Crystals that contain germanium: minimum direct gaps

For this exercise I calculated the minimum direct gaps of 10 crystals that contain germanium with LDA, running PySCF, and collected the results in the table below. All calculations start from structures relaxed with another method, PBEsol. The mean atomic mass in the table is not a result of the calculations. It follows from the formula alone.

```json
[
  {"crystal": "Si2GeN4", "structure": "P2_1/m", "minimum direct gap (eV)": 3.855, "mean atomic mass (u)": 26.4},
  {"crystal": "GeO2", "structure": "rutile", "minimum direct gap (eV)": 1.423, "mean atomic mass (u)": 34.9},
  {"crystal": "SiGe", "structure": "P3m1", "minimum direct gap (eV)": 0.303, "mean atomic mass (u)": 50.4},
  {"crystal": "BaGeCO", "structure": "P3m1", "minimum direct gap (eV)": 1.051, "mean atomic mass (u)": 59.5},
  {"crystal": "Ge2SnS3", "structure": "P3m1", "minimum direct gap (eV)": 0.212, "mean atomic mass (u)": 60.0},
  {"crystal": "Ge3SnTe2Se2", "structure": "Cm", "minimum direct gap (eV)": 0.293, "mean atomic mass (u)": 93.7},
  {"crystal": "Ge2SnTe2Se", "structure": "Cm", "minimum direct gap (eV)": 0.265, "mean atomic mass (u)": 99.7},
  {"crystal": "GeTe", "structure": "rock salt", "minimum direct gap (eV)": 0.166, "mean atomic mass (u)": 100.1},
  {"crystal": "GeTe", "structure": "R3m", "minimum direct gap (eV)": 0.508, "mean atomic mass (u)": 100.1},
  {"crystal": "RbGeI3", "structure": "cubic perovskite", "minimum direct gap (eV)": 0.209, "mean atomic mass (u)": 107.8}
]
```

The largest minimum direct gap in the table belongs to Si2GeN4 (3.855 eV), the smallest to GeTe (rock salt) (0.166 eV). In most cases, the crystals whose minimum direct gap is larger are those whose mean atomic mass is lower. Compare GeTe (R3m) with Ge2SnS3: with minimum direct gap values of 0.508 eV and 0.212 eV, the minimum direct gap of GeTe (R3m) is larger. Its mean atomic mass, however, is higher, at 100.1 u against 60.0 u.